The values in the table come from PBE calculations in VASP and give the formation energy and net spin moment per atom of 8 crystals of space group I4/mmm.

```
crystal,formation energy (eV/atom),net moment per atom (μB)
Zr3Ni4Si6,-0.73,0.00
Ti4Co4Si7,-0.76,0.00
Ca2Co3P4,-0.74,0.00
Ca2Co3As4,-0.58,0.00
Ca2Co3Sb4,-0.36,0.17
YMnBi2,-0.28,0.98
Fe12Pt2SiGe,-0.13,1.80
Fe14CoNiN4,-0.04,1.83
```

In most cases, a crystal with a larger net spin moment per atom also has a higher formation energy. Averaged over the 3 crystals that contain calcium, the net spin moment per atom is 0.06 μB, compared with 0.92 μB for the rest.